## Computed values of electron affinity, band gap and ionisation energy for films with (100) faces that contain oxygen

Calculated values of the electron affinity, band gap and ionisation energy are given below for 10 films with (100) faces that contain oxygen. They were obtained with r2SCAN, using the unnamed plane-wave code.

| crystal | crystal structure | film | electron affinity (eV) | band gap (eV) | ionisation energy (eV) |
|---|---|---|---|---|---|
| HgSO4(100) | Pmn2_1 | 9.8 Å | 6.013 | 1.838 | 7.851 |
| LaTaSi2O8(100) | I-4m2 | 6.9 Å | 3.873 | 3.554 | 7.427 |
| ZrO2(100) | P2_1/c | 5.1 Å | 3.754 | 3.884 | 7.638 |
| Ta2O5(100) | Cmmm | 3.9 Å | 3.564 | 3.513 | 7.077 |
| Bi2SO2(100) | Pnnm | 3.8 Å | 3.143 | 2.011 | 5.153 |
| KNa2AsO4(100) | I-42m | 14.3 Å | 2.647 | 3.902 | 6.548 |
| ZrGeO4(100) | C2/m | 5.6 Å | 2.557 | 4.202 | 6.759 |
| Lu2Si3N4O3(100) | P-42_1m | 3.8 Å | 2.434 | 2.954 | 5.388 |
| Ba2CoAg2Se2O2(100) | I4/mmm | 4.0 Å | 2.229 | 0.353 | 2.582 |
| BaY2NiO5(100) | Immm | 3.7 Å | 1.809 | 2.210 | 4.019 |

The electron affinity and the ionisation energy are broadly related in the same sense, a larger electron affinity usually going with a higher ionisation energy. Comparison of Bi2SO2(100) with ZrGeO4(100) shows a departure from this pattern. The electron affinity of Bi2SO2(100) is larger (3.143 eV compared with 2.557 eV), whereas its ionisation energy is lower (5.153 eV compared with 6.759 eV). Of all entries, the electron affinity of HgSO4(100) is the largest, with 6.013 eV. The electron affinity of BaY2NiO5(100) is the smallest, with 1.809 eV.